### Shear modulus and elastic constant C13 computed for crystals that contain bromine

What follows are calculated shear modulus and elastic constant C13 for 11 crystals that contain bromine. I did the calculations in Quantum ESPRESSO 7.5 at the PBEsol level.

```json
[
  {"crystal": "CsBrO3 (R3m)", "shear modulus (GPa)": 10, "C13 (GPa)": 9.7},
  {"crystal": "Cs3BrCl2 (P-6m2)", "shear modulus (GPa)": 6, "C13 (GPa)": 9.8},
  {"crystal": "KSr2AsBr2 (P-6m2)", "shear modulus (GPa)": 14, "C13 (GPa)": 11.3},
  {"crystal": "Cu2HgBr4 (I-42m)", "shear modulus (GPa)": 7, "C13 (GPa)": 14.4},
  {"crystal": "Ca2PBr (R-3m)", "shear modulus (GPa)": 24, "C13 (GPa)": 21.3},
  {"crystal": "La2I3Br3 (P-6)", "shear modulus (GPa)": 15, "C13 (GPa)": 26.3},
  {"crystal": "Ca2BrN (R-3m)", "shear modulus (GPa)": 39, "C13 (GPa)": 28.5},
  {"crystal": "La2Br3Cl3 (P-6)", "shear modulus (GPa)": 18, "C13 (GPa)": 29.8},
  {"crystal": "BaBrF (P4/nmm)", "shear modulus (GPa)": 19, "C13 (GPa)": 34.7},
  {"crystal": "MgZr2BrN3 (P4/mmm)", "shear modulus (GPa)": 68, "C13 (GPa)": 46.0},
  {"crystal": "ScV2BrN2 (P-6m2)", "shear modulus (GPa)": 70, "C13 (GPa)": 99.5}
]
```

The spread in shear modulus is set by ScV2BrN2, at 70 GPa, and Cs3BrCl2, at 6 GPa. Where the elastic constant C13 is higher, the shear modulus is mostly higher as well. Compare La2Br3Cl3 with Ca2PBr. The elastic constant C13 of La2Br3Cl3 is 29.8 GPa, that of Ca2PBr 21.3 GPa, but the shear modulus of La2Br3Cl3, 18 GPa, is lower than that of Ca2PBr, 24 GPa. A further case is BaBrF compared with Ca2BrN. With 34.7 GPa against 28.5 GPa, BaBrF has a higher elastic constant C13, though its shear modulus is lower, at 19 GPa for BaBrF and 39 GPa for Ca2BrN. Among the 3 crystals that contain nitrogen, the mean shear modulus is 59 GPa, compared with 14 GPa for the remaining ones.